**The density and lattice parameter a of crystals of space group Pm-3m that contain carbon**

For 8 crystals of space group Pm-3m that contain carbon, the density and lattice parameter a were calculated with SevenNet-0 using SevenNet 0.13.0, and the results are given in the following table. Unlike the other columns, the mean atomic mass was taken from the formula rather than calculated.

```
crystal,density (g/cm³),mean atomic mass (u),a (Å)
LuRu3C,11.529,98,4.1330
ZrRu3C,9.777,81,4.1022
Mn3SnC,8.306,59,3.8948
Gd3InC,8.036,120,4.9825
Zr3HfC4,7.973,63,4.7054
ZnNi3C,7.897,51,3.7633
Gd3AlC,7.051,102,4.9362
MgNi3C,6.371,42,3.8113
```

The table showed a tendency for the mean atomic mass to be higher in crystals where the lattice parameter a was larger. One exception was Zr3HfC4, whose lattice parameter a of 4.7054 Å was larger than the 4.1330 Å of LuRu3C, while its mean atomic mass, 63 u, was lower than that of LuRu3C, 98 u. The lattice parameter a ranged from 3.7633 Å for ZnNi3C to 4.9825 Å for Gd3InC.